Overview of minimum direct gap and electron affinity for films with (11-20) faces

Here we collect 10 films with (11-20) faces and their minimum direct gap and electron affinity. Every value was calculated with PBE+D3(BJ), using CP2K 2026.2. These calculations start from structures that had already been relaxed with PBE.

```json
[
  {"crystal": "CuInS2(11-20)", "crystal structure": "P3m1", "film": "5.9 Å", "minimum direct gap (eV)": 0.49, "electron affinity (eV)": 4.6},
  {"crystal": "In2TeC(11-20)", "crystal structure": "R3m", "film": "8.0 Å", "minimum direct gap (eV)": 0.70, "electron affinity (eV)": 4.2},
  {"crystal": "Al3Ga2SbAs4(11-20)", "crystal structure": "R3m", "film": "4.1 Å", "minimum direct gap (eV)": 1.85, "electron affinity (eV)": 3.6},
  {"crystal": "InAs(11-20)", "crystal structure": "wurtzite", "film": "4.4 Å", "minimum direct gap (eV)": 1.83, "electron affinity (eV)": 3.4},
  {"crystal": "Ga4CdAs4Se(11-20)", "crystal structure": "R3m", "film": "8.2 Å", "minimum direct gap (eV)": 1.15, "electron affinity (eV)": 4.0},
  {"crystal": "Al4GaP5(11-20)", "crystal structure": "R3m", "film": "7.8 Å", "minimum direct gap (eV)": 1.60, "electron affinity (eV)": 4.4},
  {"crystal": "Al3B3SbN5(11-20)", "crystal structure": "–", "film": "9 Å, Sb at the surface", "minimum direct gap (eV)": 1.23, "electron affinity (eV)": 3.6},
  {"crystal": "KBrO3(11-20)", "crystal structure": "R3m", "film": "9.1 Å", "minimum direct gap (eV)": 4.18, "electron affinity (eV)": 2.5},
  {"crystal": "GaInSb2(11-20)", "crystal structure": "R3m", "film": "9.1 Å", "minimum direct gap (eV)": 0.78, "electron affinity (eV)": 4.0},
  {"crystal": "GaInSbAs(11-20)", "crystal structure": "R3m", "film": "6.6 Å", "minimum direct gap (eV)": 0.47, "electron affinity (eV)": 4.5}
]
```

On the whole, the electron affinity and the minimum direct gap move in opposite directions: a larger electron affinity tends to come with a smaller minimum direct gap. The trend breaks for Al4GaP5(11-20) and GaInSb2(11-20). Al4GaP5(11-20) has an electron affinity of 4.4 eV and GaInSb2(11-20) one of 4.0 eV, yet the minimum direct gap is 1.60 eV for Al4GaP5(11-20) and 0.78 eV for GaInSb2(11-20), so larger for Al4GaP5(11-20). In terms of minimum direct gap, GaInSbAs(11-20) sits at the low end with 0.47 eV and KBrO3(11-20) at the high end with 4.18 eV. The 5 crystals that contain indium have a mean minimum direct gap of 0.85 eV, the others one of 2.00 eV.